Exercise: minimum direct gaps for crystals of space group Cm

The minimum direct gaps of 7 crystals of space group Cm were calculated with GFN1-xTB. The program was tblite. The results are in the table. The structures used here come from an earlier relaxation with PBEsol. The mean atomic mass needs no calculation of the crystal. The formula is enough.

| crystal | mean atomic mass (u) | minimum direct gap (eV) |
|---|---|---|
| Si5Ge6Sn | 58 | 0.48 |
| SiGe | 50 | 0.36 |
| Si12Ge3Sn | 42 | 0.40 |
| HfTi3O8 | 38 | 1.86 |
| Si13Ge | 31 | 0.66 |
| Si4SnC5 | 29 | 2.05 |
| Si7SnC8 | 26 | 2.05 |

Crystals with a higher mean atomic mass mostly have a smaller minimum direct gap. The trend has exceptions. One is Si5Ge6Sn. Its mean atomic mass is 58 u, above the 50 u of SiGe. But its minimum direct gap, 0.48 eV, is larger than the 0.36 eV of SiGe. Take the 4 crystals that contain germanium. Their minimum direct gap is 0.47 eV on average. The remaining crystals average 1.99 eV.